### Crystals of space group R3: maximum zone-centre phonon frequency without LO shift, minimum optical phonon frequency and formation energy

For 11 crystals of space group R3, the maximum zone-centre phonon frequency without LO shift, minimum optical phonon frequency and formation energy were computed at the PET-OMat-S level in UPET 0.3.1 and are listed here.

\begin{tabular}{lrrr}
\hline
crystal & max. phonon at Γ, no LO shift (cm⁻¹) & min. optical phonon at Γ (cm⁻¹) & formation energy (eV/atom) \\
\hline
Al4Ni3Pt & 382.03 & 125.0 & -0.740 \\
TaNb5N6 & 650.77 & -57.0 & -0.734 \\
TaWMoP3 & 392.71 & 145.7 & -0.647 \\
Ti4Si3Ge & 381.48 & 78.2 & -0.515 \\
Si3Sn3N8 & 919.99 & 113.0 & -0.262 \\
AlGa5Sb3P3 & 402.93 & 50.4 & -0.202 \\
TaNb5P6 & 415.66 & -83.1 & -0.125 \\
Mn3CrGe4 & 299.72 & 127.9 & -0.120 \\
Ir3RuSn4 & 194.25 & 70.2 & -0.077 \\
Ni3RuSn4 & 208.43 & 85.0 & -0.063 \\
GaAu4Sb & 161.95 & -28.1 & -0.014 \\
\hline
\end{tabular}

The maximum zone-centre phonon frequency without LO shift and the formation energy mostly moved in opposite directions: where the maximum zone-centre phonon frequency without LO shift was higher, the formation energy was usually lower. Comparing Si3Sn3N8 with Al4Ni3Pt gave an exception. Si3Sn3N8 had a higher maximum zone-centre phonon frequency without LO shift, 919.99 cm⁻¹ against 382.03 cm⁻¹, and still a formation energy that was higher, -0.262 eV/atom against -0.740 eV/atom. Another case that did not fit was TaNb5P6 compared with Ti4Si3Ge. With 415.66 cm⁻¹, TaNb5P6 had the higher maximum zone-centre phonon frequency without LO shift of the two (Ti4Si3Ge: 381.48 cm⁻¹). Its formation energy, however, was higher, with -0.125 eV/atom for TaNb5P6 and -0.515 eV/atom for Ti4Si3Ge. A negative entry in the phonon table marked an imaginary frequency, and such an entry showed that the structure was not stable in this form.